**Calculated lattice parameter c and linear thermal expansion coefficient at 300 K for crystals of space group I4mm that contain silicon**

For 6 crystals of space group I4mm that contain silicon we calculated the lattice parameter c and linear thermal expansion coefficient at 300 K with PET-OMAD-S in UPET, and the results are gathered in the table below.

```
crystal  c (Å)  linear thermal expansion at 300 K (×10⁻⁶/K)
MoSiGe   8.005                                         8.42
WSiGe    8.002                                         7.83
ZrIrSi3  9.606                                        15.44
CaIrSi3  9.891                                        13.02
LaIrSi3  9.820                                        12.02
VSiGe    7.913                                        10.07
```

The linear thermal expansion coefficient at 300 K and the lattice parameter c broadly move together here, with a larger linear thermal expansion coefficient at 300 K typically paired with a larger lattice parameter c. One exception to this is ZrIrSi3, which has a larger linear thermal expansion coefficient at 300 K than CaIrSi3 (15.44 ×10⁻⁶/K against 13.02 ×10⁻⁶/K), yet its lattice parameter c of 9.606 Å is smaller than the 9.891 Å of CaIrSi3.